Calculations with LDA in VASP gave the density of states near the Fermi level and defect formation energy listed here. The table holds 15 point defects in crystals that contain tantalum.

```
crystal     crystal structure                                      defect  DOS within 0.4 eV of the Fermi level (states/eV per atom)  defect formation energy (eV)
TaNbVC3                  P3m1          V-on-Nb antisite, cell of 24 atoms                                                       0.41                           0.4
TaNbC2                   R-3m                 C vacancy, cell of 27 atoms                                                       0.35                           0.3
TaC                   WC type                 C vacancy, cell of 35 atoms                                                       0.67                           0.4
TaWMoP3                  P3m1          Mo-on-W antisite, cell of 24 atoms                                                       0.41                          −0.5
Ta2NbN3                   P-6         Ta-on-Nb antisite, cell of 36 atoms                                                       0.11                           0.0
Ta3SnS6              P6_3/mcm         Ta-on-Sn antisite, cell of 40 atoms                                                       0.29                          −0.5
Ta2W2CN3                 Cmm2                 C vacancy, cell of 31 atoms                                                       0.31                           2.9
Hf3TaNb2N6               P3m1  Nb vacancy (site 2 of 2), cell of 47 atoms                                                       0.33                           2.5
Ta2NbAl9                 C2/m  Al vacancy (site 2 of 4), cell of 23 atoms                                                       0.37                           2.8
TaNbC                    P2/m                Nb vacancy, cell of 23 atoms                                                       0.51                           5.2
TiTaAl6                  Cmmm            N interstitial, cell of 33 atoms                                                       0.31                          −0.7
TaRe                     Cmmm         Re-on-Ta antisite, cell of 32 atoms                                                       0.58                           0.3
Ta3Nb2C5                 C2/m   C vacancy (site 1 of 3), cell of 29 atoms                                                       0.35                           0.4
HfTa2C3                  Immm                Ta vacancy, cell of 29 atoms                                                       0.24                           5.8
HfTaC2                   R-3m         Hf-on-Ta antisite, cell of 28 atoms                                                       0.25                          −0.7
```

- The C vacancy in TaC has the highest density of states near the Fermi level, at 0.67 states/eV per atom. The Ta-on-Nb antisite in Ta2NbN3 has the lowest, at 0.11 states/eV per atom.
- Density of states near the Fermi level does not tell us much about defect formation energy here. There is no clear pattern.
- Split the table in two. The 3 crystals that contain nitrogen have a mean density of states near the Fermi level of 0.25 states/eV per atom. The rest have a mean of 0.40 states/eV per atom.

The defects are neutral. Their energies are for atoms exchanged with the pure elements.